Crystals of three elements: mean nearest-neighbour distance, transverse speed of sound, longitudinal speed of sound and minimum direct gap

The following table gives calculated values for the mean nearest-neighbour distance, transverse speed of sound, longitudinal speed of sound and minimum direct gap of 8 crystals of three elements. All values come from PBEsol calculations performed in VASP 6.6.1.

| crystal | structure | mean nearest-neighbour distance (Å) | transverse speed of sound (km/s) | longitudinal speed of sound (km/s) | minimum direct gap (eV) |
|---|---|---|---|---|---|
| CsCd4P3 | P4/mmm | 2.7735 | 1.80 | 3.214 | 0.4 |
| Zn3HgSe4 | P-4m2 | 2.4723 | 1.98 | 3.901 | 0.4 |
| Al3InSb4 | R3m | 2.6844 | 2.39 | 4.309 | 0.8 |
| ScPdSb | half-Heusler | 2.7253 | 2.65 | 4.972 | 1.2 |
| Al5InAs6 | Pmm2 | 2.4700 | 3.01 | 5.410 | 1.2 |
| Sc3BiO6 | R3 | 2.0920 | 3.42 | 6.520 | 3.0 |
| MgSO4 | Cmcm | 1.5670 | 4.16 | 6.879 | 5.7 |
| AlFeO3 | R32 | 1.8844 | 4.70 | 8.625 | 0.7 |

The extremes of the transverse speed of sound in this set are AlFeO3, at 4.70 km/s, and CsCd4P3, at 1.80 km/s, the former being the highest and the latter the lowest. Ordered by transverse speed of sound, the crystals appear in exactly the same sequence as when ordered by longitudinal speed of sound.